# Results for point defects in crystals that contain arsenic: density of states near the Fermi level, outward shift of the neighbours, defect formation energy and maximum shift of a host atom

I calculated the density of states near the Fermi level, outward shift of the neighbours, defect formation energy and maximum shift of a host atom of 9 point defects in crystals that contain arsenic with PBE, using VASP, and the values are collected below.

```
crystal      crystal structure                                                defect  DOS within 0.4 eV of the Fermi level (states/eV per atom)  mean outward shift of neighbours (Å)  defect formation energy (eV)  max. shift of a host atom (Å)
Zr5Bi3As              P6_3/mcm            Zr vacancy (8-fold site), cell of 35 atoms                                                      0.597                                  -0.1                         0.655                          0.133
InBSbAs                   P3m1                   As-on-Sb antisite, cell of 36 atoms                                                      0.103                                  -0.1                         0.191                          0.134
NiAsSe                   P2_13                   Se-on-Ni antisite, cell of 24 atoms                                                      0.474                                   0.2                         1.981                          0.244
Ga2AsN                    P3m1                          As vacancy, cell of 35 atoms                                                      0.144                                  -0.4                         0.355                          0.441
AlGaAsN                    R3m                          Ga vacancy, cell of 27 atoms                                                      0.125                                   0.2                        -0.604                          0.453
Al5GaAs5P                 P3m1      P-on-Al antisite (site 2 of 5), cell of 36 atoms                                                      0.293                                   0.0                         1.455                          0.320
Ga3InSb2As2                 Pm  As vacancy (next to 3 Ga and 1 In), cell of 31 atoms                                                      0.192                                  -0.2                         1.690                          1.357
In3AsPN                   P3m1                          As vacancy, cell of 23 atoms                                                      0.174                                  -0.2                         1.294                          0.316
Ni2SbAs                  P-6m2                   As-on-Ni antisite, cell of 32 atoms                                                      0.561                                   0.1                         1.943                          0.194
```

As a tendency, I see a higher defect formation energy in the crystals whose density of states near the Fermi level is higher. An exception to this tendency: the Zr vacancy in Zr5Bi3As has a density of states near the Fermi level of 0.597 states/eV per atom, above the 0.192 states/eV per atom of the As vacancy in Ga3InSb2As2, but its defect formation energy (0.655 eV) is lower than that of the As vacancy in Ga3InSb2As2 (1.690 eV). Averaged over the 3 crystals that contain nitrogen, the defect formation energy is 0.348 eV, against 1.319 eV for the rest. At the top of the range in defect formation energy is the Se-on-Ni antisite in NiAsSe with 1.981 eV, at the bottom the Ga vacancy in AlGaAsN with -0.604 eV.

All defects are neutral. Their energies are for atoms exchanged with the pure elements.